Point defects in crystals that contain fluorine: defect formation energy and maximum gap near the Fermi level

The table below gives the defect formation energy and maximum gap near the Fermi level of 15 point defects in crystals that contain fluorine, calculated with PBEsol in VASP.

```
crystal     crystal structure                                                                     defect  defect formation energy (eV)  max. gap near the Fermi level (eV)
MgCdF4                 P4/mmm                                        Mg-on-Cd antisite, cell of 24 atoms                         -3.71                               3.865
CaF2                 fluorite                                               Ca vacancy, cell of 47 atoms                          2.01                               7.199
AgHF2                    R-3m                                               Ag vacancy, cell of 31 atoms                          0.19                               1.609
RbKAl2F8                 Cmmm                                  F vacancy (site 3 of 3), cell of 23 atoms                          6.61                               4.887
VF2                    rutile  H interstitial, +0.5% biaxial strain in the (001) plane, cell of 25 atoms                          0.85                               0.459
CsF                 rock salt                                               Cs vacancy, cell of 31 atoms                         -0.02                               5.521
Na6S2ClO8F              Fm-3m                                         Cl-on-S antisite, cell of 36 atoms                          9.46                               3.043
Ba3CdF8                    Pm                                  F vacancy (site 6 of 8), cell of 23 atoms                          5.62                               3.871
SrF2                 fluorite                                          Li interstitial, cell of 25 atoms                          2.60                               6.500
Li2MnF4                  Cmmm                                        Mn-on-Li antisite, cell of 28 atoms                          4.84                               0.789
Sr3CaHF7                 Amm2                                          Ca interstitial, cell of 25 atoms                          3.50                               4.149
ScF3                ReO3 type                                                F vacancy, cell of 31 atoms                          1.26                               5.350
KMgF3        cubic perovskite                                                F vacancy, cell of 39 atoms                          6.78                               5.176
AgAuF4                 I4/mcm                                        Ag-on-Au antisite, cell of 24 atoms                         -0.21                               0.695
CrF3                     R-3c                                          Cr interstitial, cell of 33 atoms                          3.32                               0.755
```

No clear trend links the defect formation energy to the maximum gap near the Fermi level in the data shown. The largest maximum gap near the Fermi level in the table belongs to the Ca vacancy in CaF2, at 7.199 eV, and the smallest to the H interstitial in VF2, at 0.459 eV.

Defect energies are given for neutral defects, with atoms exchanged with the pure elements.